Calculations with rev-vdW-DF2 in VASP gave the formation energy, density and mean nearest-neighbour distance of 6 crystals that contain tellurium. The table shows the results.

| crystal | structure | formation energy (eV/atom) | density (g/cm³) | mean nearest-neighbour distance (Å) |
|---|---|---|---|---|
| GeBiSb3Te7 | P3m1 | -0.15 | 6.6 | 3.043 |
| Sn4TeSe3S4 | Pm | -0.38 | 5.3 | 2.665 |
| Mg2Ge2Te3Se3 | Cm | -0.40 | 5.0 | 2.689 |
| HfMoTe4 | P-6m2 | -0.43 | 7.9 | 2.813 |
| VMoTe2Se2 | P3m1 | -0.48 | 6.9 | 2.585 |
| TaTeS | P-6m2 | -0.70 | 8.4 | 2.650 |

In most cases, a higher formation energy comes with a larger mean nearest-neighbour distance. An exception is Sn4TeSe3S4. Its formation energy of -0.38 eV/atom is higher than the -0.43 eV/atom of HfMoTe4. Its mean nearest-neighbour distance of 2.665 Å is smaller than the 2.813 Å of HfMoTe4. In this table, the mean nearest-neighbour distance of GeBiSb3Te7 is the largest, at 3.043 Å. That of VMoTe2Se2 is the smallest, at 2.585 Å.